### Crystals of space group I-4m2 and their bulk modulus, maximum zone-centre phonon frequency without LO shift and Young's modulus

Listed here are 13 crystals of space group I-4m2 together with their bulk modulus, maximum zone-centre phonon frequency without LO shift and Young's modulus, each value having been calculated at the SevenNet-l3i5 level in SevenNet.

| crystal | bulk modulus (GPa) | max. phonon at Γ, no LO shift (cm⁻¹) | Young's modulus (GPa) |
|---|---|---|---|
| Hg5Te4Se | 35 | 134.5 | 32 |
| CdHg2Te2Se | 37 | 144.0 | 33 |
| Be4HgTe5 | 44 | 462.4 | 53 |
| ScCu2IN2 | 127 | 498.0 | 80 |
| Si2Ge3C | 91 | 524.7 | 89 |
| HfVNiSi2 | 168 | 527.1 | 145 |
| GdNiRuSi2 | 138 | 369.6 | 146 |
| VGaSi2O8 | 218 | 952.6 | 196 |
| CoNiPt2 | 236 | 199.0 | 203 |
| TiSi2SnO8 | 217 | 1006.5 | 217 |
| ZrSi2SnO8 | 194 | 968.8 | 224 |
| ScTaSi2O8 | 230 | 1007.9 | 262 |
| Zr2HfNbN4 | 265 | 512.5 | 286 |

As a rule, those crystals whose maximum zone-centre phonon frequency without LO shift is higher also have a Young's modulus that is higher. Not every pair follows the trend. Si2Ge3C, whose maximum zone-centre phonon frequency without LO shift is higher than that of CoNiPt2 (524.7 cm⁻¹ versus 199.0 cm⁻¹), has a Young's modulus of 89 GPa, which is lower than the 203 GPa found for CoNiPt2. VGaSi2O8 and Zr2HfNbN4 also run against the tendency: the maximum zone-centre phonon frequency without LO shift is higher for VGaSi2O8, at 952.6 cm⁻¹ compared with 512.5 cm⁻¹, while the Young's modulus of VGaSi2O8, 196 GPa, is lower than that of Zr2HfNbN4, 286 GPa. Such calculations leave open whether every crystal listed can be made. Some exist only on paper.